The values below were calculated, not measured. They cover formation energies for 8 crystals of space group Cm that contain nitrogen and were obtained with PBE in Quantum ESPRESSO. Mean atomic masses were taken from the formulas and were not a result of the calculations. Some of the crystals considered exist only on paper, and calculations of this kind do not show which of them can be made.

```
crystal    formation energy (eV/atom)  mean atomic mass (u)
Hf3NbC2N2                       −1.28                 85.05
YScN2                           −1.77                 40.47
ZrHfN2                          −1.75                 74.43
YAl3Ga2N6                       −1.01                 32.78
SiGeN2O                         −1.07                 28.95
ZnIn4SiN6                       −0.15                 53.07
ZnIn4GeN6                        0.03                 56.78
ZnIn4SnN6                        0.09                 60.62
```

Of the crystals listed, ZnIn4SnN6 had the highest formation energy, 0.09 eV/atom, and YScN2 the lowest formation energy, −1.77 eV/atom. Sorting by mean atomic mass gave no clear order in formation energy. The 3 crystals that contain indium had a mean formation energy of −0.01 eV/atom, the others one of −1.38 eV/atom.